Effective electron mass and minimum direct gap of crystals that contain tellurium

Below are effective electron mass and minimum direct gap for 14 crystals that contain tellurium. The values were computed with r2SCAN+D4, using VASP 6.6.1. Geometry relaxation was done separately, with PBE+D3(BJ). Mean atomic mass: from the formula, not from the calculations.

```
crystal            mean atomic mass (u)  electron mass (mₑ)  minimum direct gap (eV)
Bi5SbTe5Se4 (Cm)                 141.37               0.190                      0.3
Bi2Te2S (R-3m)                   141.04               0.083                      0.3
Bi3SbTe6 (Cm)                    151.43               0.104                      0.3
In4TeSeS2 (P3m1)                  91.25               0.113                      0.4
Bi2Sb2Te3Se3 (Pm)                128.12               0.148                      0.5
BiSbTeSe2 (R3m)                  123.26               0.144                      0.6
GaInTeSe (P-6m2)                  97.78               0.103                      0.7
BiSbTe2S (R3m)                   123.60               0.387                      0.7
Ga3InTeSe3 (P3m1)                 86.06               0.118                      0.8
In6TeSe4S (Cm)                    97.04               0.114                      0.8
CuTe2Cl (P2_1/c)                  88.55               0.568                      0.9
CuTe2I (P2_1/c)                  111.41               0.563                      0.9
Ga5InTe6 (Cm)                    102.42               0.217                      1.0
Al4TeSe2S (R3m)                   53.19               0.424                      1.9
```

Crystals with a larger minimum direct gap mostly have a lower mean atomic mass. The tendency does not hold for CuTe2I and In4TeSeS2. Although the minimum direct gap of CuTe2I (0.9 eV) is larger than that of In4TeSeS2 (0.4 eV), its mean atomic mass (111.41 u) is higher than that of In4TeSeS2 (91.25 u). Of the crystals listed, 6 contain bismuth. Their mean minimum direct gap is 0.4 eV, against 0.9 eV for the others.